Results for crystals that contain carbon: formation energy, elastic constant C44, shear modulus and elastic constant C11

Using UPET at the PET-OMat-S level, I obtained the formation energy, elastic constant C44, shear modulus and elastic constant C11 of 8 crystals that contain carbon, as listed below.

```json
[
  {"crystal": "Hf3CN2", "structure": "P-3m1", "formation energy (eV/atom)": -1.59, "C44 (GPa)": 171.95, "shear modulus (GPa)": 157.4, "C11 (GPa)": 450},
  {"crystal": "Hf2CN", "structure": "P4/mmm", "formation energy (eV/atom)": -1.47, "C44 (GPa)": 155.69, "shear modulus (GPa)": 175.6, "C11 (GPa)": 473},
  {"crystal": "Si5PbC6", "structure": "P31m", "formation energy (eV/atom)": 0.08, "C44 (GPa)": 130.82, "shear modulus (GPa)": 153.1, "C11 (GPa)": 403},
  {"crystal": "Nb6CN2", "structure": "P-31m", "formation energy (eV/atom)": -0.74, "C44 (GPa)": 115.15, "shear modulus (GPa)": 96.6, "C11 (GPa)": 342},
  {"crystal": "Si5GeSnC5", "structure": "P3", "formation energy (eV/atom)": 0.10, "C44 (GPa)": 98.63, "shear modulus (GPa)": 128.9, "C11 (GPa)": 359},
  {"crystal": "Si5Ge5C2", "structure": "P3m1", "formation energy (eV/atom)": 0.39, "C44 (GPa)": 47.12, "shear modulus (GPa)": 48.9, "C11 (GPa)": 126},
  {"crystal": "Ge2SnPb3C2", "structure": "P3m1", "formation energy (eV/atom)": 0.91, "C44 (GPa)": 25.89, "shear modulus (GPa)": 25.0, "C11 (GPa)": 75},
  {"crystal": "KIn2SbC", "structure": "P4mm", "formation energy (eV/atom)": 0.50, "C44 (GPa)": 8.00, "shear modulus (GPa)": 9.7, "C11 (GPa)": 46}
]
```

The formation energy and the elastic constant C44 tend to move in opposite directions: where the formation energy is higher, the elastic constant C44 is mostly lower. One counterexample is Si5PbC6 compared with Nb6CN2. Its formation energy is higher (0.08 eV/atom versus −0.74 eV/atom), while its elastic constant C44 is higher (130.82 GPa versus 115.15 GPa).